This table gives calculated values of effective electron mass and band gap for 6 crystals of space group P-6m2. The calculations were done with r2SCAN in GPAW. The mean atomic mass is fixed by the formula alone, so it does not depend on the calculations.

```
crystal    electron mass (mₑ)  band gap (eV)  mean atomic mass (u)
NaSrCO3F                  0.7           4.18                    27
KSrCO3F                   0.6           4.74                    29
RbSrCO3F                  0.6           4.79                    36
Lu2BeP2S                  0.6           1.20                    75
Sr3Te2Se                  0.5           2.34                   100
Ba2TlPCl2                 0.4           0.79                    97
```

The effective electron mass ranges from 0.4 mₑ for Ba2TlPCl2 up to 0.7 mₑ for NaSrCO3F. As a rule, crystals with a higher mean atomic mass have a smaller effective electron mass, though there are exceptions. Compare Sr3Te2Se with Ba2TlPCl2. Although Sr3Te2Se has the higher mean atomic mass of the two (100 u and 97 u), its effective electron mass of 0.5 mₑ is larger than the 0.4 mₑ of Ba2TlPCl2. Splitting the table in two is useful here: the 3 crystals that contain oxygen average 0.6 mₑ in effective electron mass, and the others average 0.5 mₑ.